### Computed Debye temperature and Young's modulus of selected crystals of three elements

The table lists the Debye temperature and Young's modulus of 7 crystals of three elements. All values were calculated with rigid-ion Morse in LAMMPS 22 Jul 2025.

| crystal | elastic Debye temperature (K) | Young's modulus (GPa) |
|---|---|---|
| Sr3Ca2O5 (C2/m) | 438 | 124.47 |
| Ba2Sn3O8 (C2/m) | 315 | 90.43 |
| Mg3Zn4O7 (R3m) | 409 | 94.98 |
| Si3SnO8 (C2) | 345 | 37.71 |
| Al2SnO5 (Cmcm) | 629 | 221.20 |
| CaZn2O3 (I-4m2) | 208 | 27.76 |
| SrMgO2 (Pnma) | 405 | 94.61 |

Al2SnO5 has the highest Debye temperature of the table, 629 K. CaZn2O3 has the lowest, 208 K. In most pairs of crystals, the one with the higher Debye temperature also has the higher Young's modulus. Si3SnO8 does not fit this pattern when set beside Ba2Sn3O8. Its Debye temperature is higher, 345 K against 315 K. Its Young's modulus is lower, 37.71 GPa against 90.43 GPa.